Calculated maximum gap near the Fermi level and substitution energy for tin-doped crystals that contain tellurium

Using the unnamed code at the r2SCAN level, we computed the maximum gap near the Fermi level and substitution energy of 10 tin-doped crystals that contain tellurium. The table collects these results.

| crystal | crystal structure | defect | max. gap near the Fermi level (eV) | substitution energy (eV) |
|---|---|---|---|---|
| Ga2Ag2TeS3 | C2 | Sn-doped, cell of 32 atoms | 0.6 | 1.710 |
| ZnTe | zinc blende | Sn-doped, cell of 32 atoms | 0.8 | 1.934 |
| CdTe | wurtzite | Sn-doped, cell of 36 atoms | 0.7 | 2.967 |
| GeTe | R3m | Sn-doped, cell of 54 atoms | 0.6 | −0.351 |
| HgTe | zinc blende | Sn-doped, cell of 32 atoms | 0.2 | 0.718 |
| GaTeCl | – | Sn-doped, sheet, cell of 36 atoms | 1.1 | 1.397 |
| GaCd2AgTe4 | I-42m | Sn-doped, cell of 32 atoms | 0.5 | 1.170 |
| Sc2Ge2Te4Se | Cm | Sn-doped, cell of 36 atoms | 0.7 | 3.178 |
| SiTe2 | – | Sn-doped, sheet, cell of 24 atoms | 1.5 | −0.086 |
| AlAgTe2 | I-42d | Sn-doped, cell of 32 atoms | 0.9 | 2.280 |

For these crystals, the maximum gap near the Fermi level and the substitution energy appear to vary independently of each other. The maximum gap near the Fermi level ranges from 0.2 eV for Sn-doped HgTe to 1.5 eV for Sn-doped SiTe2. These are neutral defects. The energies assume that atoms are exchanged with the pure elements.